**Computed effective hole mass and band gap for crystals that contain aluminium**

The table we put together listed the effective hole mass and band gap of 9 crystals that contain aluminium, all calculated with r2SCAN+D4 in the unnamed code.

| crystal | hole mass (mₑ) | band gap (eV) |
|---|---|---|
| AlN (wurtzite) | 0.683 | 4.95 |
| MgAlGaSe4 (I-4) | 0.679 | 2.97 |
| AlAuS2 (P6_3/mmc) | 0.628 | 1.93 |
| MgZnAlCuTe4 (I-4) | 0.410 | 1.92 |
| AlGa4InP6 (R3) | 0.307 | 1.73 |
| Al5As2P3 (R3m) | 0.332 | 1.69 |
| Al2Ga3As4P (R3m) | 0.210 | 1.45 |
| AlAgSiTe4 (I-4) | 0.323 | 1.44 |
| Al4BiSbAs2 (R3m) | 0.176 | 0.35 |

The largest effective hole mass in the table belonged to AlN (0.683 mₑ), and the smallest effective hole mass belonged to Al4BiSbAs2 (0.176 mₑ). As a tendency rather than a strict rule, the crystals with the larger effective hole masses also had the larger band gaps. Take Al5As2P3 and AlGa4InP6. Al5As2P3 had a larger effective hole mass (0.332 mₑ vs. 0.307 mₑ) but a smaller band gap (1.69 eV vs. 1.73 eV), which went against the trend. AlN had an effective hole mass of 0.683 mₑ and MgAlGaSe4 one of 0.679 mₑ, nearly equal, yet the band gap of AlN was 4.95 eV and that of MgAlGaSe4 was 2.97 eV. Among the 3 crystals that contain arsenic, the average effective hole mass was 0.239 mₑ, against 0.505 mₑ among all the others.